The table below gives the elastic constant C11, elastic constant C44, lattice parameter a and elastic constant C12 of 7 crystals of space group P4/mmm that contain sulfur, calculated with SevenNet-l3i5 in SevenNet.

| crystal | C11 (GPa) | C44 (GPa) | a (Å) | C12 (GPa) |
|---|---|---|---|---|
| Mg2ZnCdS4 | 114 | 39 | 5.2930 | 56.8 |
| Sn2SeS | 83 | 12 | 4.2080 | 58.2 |
| Cd2TeS | 94 | 25 | 4.1479 | 46.6 |
| MgPbSeS | 95 | 22 | 4.1314 | 54.3 |
| CaHfSO2 | 345 | 35 | 4.0800 | 84.8 |
| Mg6TeSe2S3 | 114 | 37 | 3.8711 | 40.3 |
| Zn2SeS | 127 | 41 | 3.7160 | 45.5 |

There is a general tendency for the elastic constant C44 to be higher where the elastic constant C11 is higher. An exception can be seen in CaHfSO2, whose elastic constant C11 (345 GPa) is higher than that of Mg2ZnCdS4 (114 GPa), while its elastic constant C44 (35 GPa) is lower than that of Mg2ZnCdS4 (39 GPa). At 41 GPa, the elastic constant C44 of Zn2SeS is the highest in the table. That of Sn2SeS, at 12 GPa, is the lowest.